## Computed maximum gap near the Fermi level and outward shift of the neighbours for point defects in crystals that contain yttrium

Calculations with PBEsol in VASP 6.6.1 yield the maximum gap near the Fermi level and outward shift of the neighbours of the 13 point defects in crystals that contain yttrium in the table.

| crystal | crystal structure | defect | max. gap near the Fermi level (eV) | mean outward shift of neighbours (Å) |
|---|---|---|---|---|
| YScO3 | R3c | Y vacancy, cell of 29 atoms | 3.9 | 0.3 |
| LaYO3 | P3m1 | La vacancy, cell of 29 atoms | 4.1 | 0.3 |
| Y2ScAlO6 | R-3 | Y vacancy, cell of 39 atoms | 4.4 | 0.2 |
| Y2GaN3 | P3m1 | Y vacancy (site 2 of 2), cell of 23 atoms | 0.2 | 0.2 |
| YAgO2 | P6_3/mmc | Ag vacancy, cell of 31 atoms | 2.8 | 0.1 |
| NaLiY2O4 | P2_1 | O vacancy (site 1 of 4), cell of 31 atoms | 2.6 | 0.1 |
| Y2Sc2InN5 | C2/m | N vacancy (next to 2 Sc and 4 Y), cell of 29 atoms | 0.8 | 0.1 |
| YSc2InN4 | I-4m2 | Y-on-Sc antisite (site 1 of 2), cell of 32 atoms | 0.7 | 0.1 |
| YNbO4 | P2_1 | O vacancy (site 4 of 4), cell of 23 atoms | 2.2 | 0.0 |
| YScInN3 | I4mm | Sc-on-Y antisite, cell of 30 atoms | 0.6 | −0.1 |
| YScAl2N4 | P2/m | Al-on-Y antisite, cell of 32 atoms | 0.9 | −0.1 |
| YAlO3 | Imma | Al-on-Y antisite, cell of 40 atoms | 4.3 | −0.3 |
| LaYAl2O6 | R32 | Al-on-La antisite, cell of 40 atoms | 4.2 | −0.5 |

Of the crystals listed, the Y vacancy in Y2ScAlO6 has the largest maximum gap near the Fermi level, at 4.4 eV, and the Y vacancy in Y2GaN3 the smallest maximum gap near the Fermi level, at 0.2 eV. Across these crystals, the maximum gap near the Fermi level gives no clear indication of the outward shift of the neighbours. Among the crystals, 8 contain oxygen. Their mean maximum gap near the Fermi level is 3.6 eV, that of the others 0.6 eV.